Here are calculated values for 6 crystals of space group Pmma, covering density of states near the Fermi level, formation energy, density and lattice parameter c, obtained with TM using VASP.

| crystal | DOS within 0.2 eV of the Fermi level (states/eV per atom) | formation energy (eV/atom) | density (g/cm³) | c (Å) |
|---|---|---|---|---|
| TaNbN2 | 0.2 | -1.23 | 11.8 | 5.13 |
| NbPt | 0.8 | -0.64 | 14.9 | 5.00 |
| TaMoN2 | 0.5 | -0.74 | 12.2 | 5.08 |
| VPt | 1.0 | -0.55 | 14.7 | 4.76 |
| ZrTaN2 | 0.4 | -1.46 | 11.1 | 5.31 |
| TaPt | 0.8 | -0.60 | 19.5 | 4.98 |

The lattice parameter c spans from 4.76 Å for VPt up to 5.31 Å for ZrTaN2. In this set, the order by lattice parameter c is the order by formation energy turned upside down, entry for entry. Averaged over the 3 entries that contain platinum, the lattice parameter c is 4.91 Å, while the remaining crystals average 5.17 Å. In the sequence VPt 4.76 Å, NbPt 5.00 Å, TaPt 4.98 Å, the lattice parameter c changes direction along the way rather than moving one way throughout.